For 15 crystals of space group R-3m, we calculated the Fermi velocity, density of states near the Fermi level and net spin moment per atom with r2SCAN, using VASP 6.6.1. The results are given below. The geometries entering these calculations had been relaxed with PBEsol.

| crystal | mean Fermi velocity (×10⁵ m/s) | DOS within 0.2 eV of the Fermi level (states/eV per atom) | net moment per atom (μB) |
|---|---|---|---|
| Fe2PI | 2.6 | 0.626 | 0.7 |
| MgCuO2 | 1.3 | 0.818 | 0.2 |
| MnNiSe2 | 4.1 | 0.760 | 1.4 |
| Co2PtRh | 3.7 | 1.031 | 1.2 |
| NiPd | 4.8 | 0.609 | 0.6 |
| CoNi | 3.8 | 1.006 | 1.3 |
| MgFeO2 | 2.1 | 0.413 | 1.0 |
| Mn2PI | 3.3 | 0.521 | 1.6 |
| Gd2TeSe | 4.0 | 0.502 | 0.0 |
| NiPt | 5.4 | 0.648 | 0.5 |
| CrMoN2 | 4.8 | 0.429 | 0.7 |
| ScVAs2 | 2.1 | 0.821 | 0.5 |
| CoNi3 | 3.5 | 1.052 | 1.0 |
| Fe2NiPt | 3.7 | 0.873 | 1.7 |
| MnCo3 | 4.8 | 0.578 | 2.2 |

MnCo3 has the largest net spin moment per atom in the table, and Gd2TeSe has the smallest net spin moment per atom. Ordering the crystals by density of states near the Fermi level does not produce a recognizable trend in the net spin moment per atom. For the 3 crystals that contain manganese, the mean net spin moment per atom is 1.7 μB. The remaining crystals average 0.8 μB.